Every value in the table below is a calculated one: VASP 6.6.1 was used with r2SCAN to obtain the substitution energy and distance to the site's neighbours of 7 magnesium-doped crystals that contain tellurium.

```
crystal     crystal structure                             defect  substitution energy (eV)  mean distance to neighbours (Å)
NbAu3Te4                P-43m         Mg-doped, cell of 32 atoms                      -0.3                             2.75
CdCu2SnTe4              I-42m         Mg-doped, cell of 32 atoms                      -1.0                             2.78
BiSb3Te3S3                  –  Mg-doped, sheet, cell of 20 atoms                      -1.6                             2.80
AgSbTe2                  R-3m         Mg-doped, cell of 28 atoms                      -1.3                             2.97
GaInTe2                  R-3m         Mg-doped, cell of 28 atoms                      -1.0                             2.98
AgInTe2                  R-3m         Mg-doped, cell of 28 atoms                      -0.7                             2.99
Bi3SbTe6                    –  Mg-doped, sheet, cell of 20 atoms                      -0.7                             3.03
```

At one end of the range is Mg-doped Bi3SbTe6, whose distance to the site's neighbours is largest in the table at 3.03 Å, and at the other end is Mg-doped NbAu3Te4, whose distance to the site's neighbours is smallest, at 2.75 Å. If you compare the distance to the site's neighbours with the substitution energy crystal by crystal, no clear trend appears. Each defect here is neutral, and its energy is counted for atoms exchanged with the pure elements.